### Crystals with the half-Heusler structure: minimum direct gaps

GPAW calculations with SCAN gave the minimum direct gaps of the 6 crystals with the half-Heusler structure tabulated below. Before these calculations, each structure was relaxed with r2SCAN. Mean atomic masses follow from the formulas, not from the calculations.

```
crystal  minimum direct gap (eV)  mean atomic mass (u)
NbRuAs                     1.868                    90
NbRuP                      1.844                    75
NbRuBi                     1.753                   134
YAuSn                      0.886                   135
TiPtGe                     1.999                   105
NbRuSb                     1.771                   105
```

The minimum direct gap mostly falls as the mean atomic mass rises, being smaller in crystals whose mean atomic mass is higher. The tendency fails for TiPtGe compared with NbRuP: mean atomic mass 105 u against 75 u, yet minimum direct gap 1.999 eV against 1.844 eV, so its minimum direct gap is larger despite its higher mean atomic mass.